In Quantum ESPRESSO, we ran PBE calculations on 15 crystals of space group R3m. The table holds the resulting volume per atom, formation energy and density of states near the Fermi level.

```
crystal     volume per atom (Å³)  formation energy (eV/atom)  DOS within 0.2 eV of the Fermi level (states/eV per atom)
HfTi3TaN5                   10.3                      -1.560                                                        0.4
ZrHf3CN3                    12.1                      -1.557                                                        0.3
Ti3Nb2C2N3                  10.3                      -1.176                                                        0.4
ZrVCN                       10.7                      -0.985                                                        0.5
HfMoCN                      11.2                      -0.756                                                        0.4
TiTa3NbC5                   11.0                      -0.713                                                        0.3
Ti3VWC5                     10.0                      -0.629                                                        0.4
Ta2NbMoC4                   11.0                      -0.454                                                        0.4
TiWMoC2                     11.7                      -0.256                                                        0.7
GaInBiP                     29.6                      -0.101                                                        0.1
Al2NiCu4                    12.7                      -0.089                                                        0.4
Al2CoCu                     13.4                      -0.005                                                        0.8
GaAg3Au3Sb                  19.0                       0.019                                                        0.3
TaSiC2                      12.4                       0.061                                                        0.4
InBP2                       18.6                       0.137                                                        0.1
```

In most cases, the crystals whose formation energy is higher are also those whose volume per atom is larger. One exception is Ti3VWC5, whose formation energy of -0.629 eV/atom is higher than the -1.557 eV/atom of ZrHf3CN3, whilst its volume per atom, 10.0 Å³, is smaller than 12.1 Å³. The volume per atom ranges from 10.0 Å³ for Ti3VWC5 to 29.6 Å³ for GaInBiP. PBE usually gives volumes slightly larger than measured, and so densities slightly too low.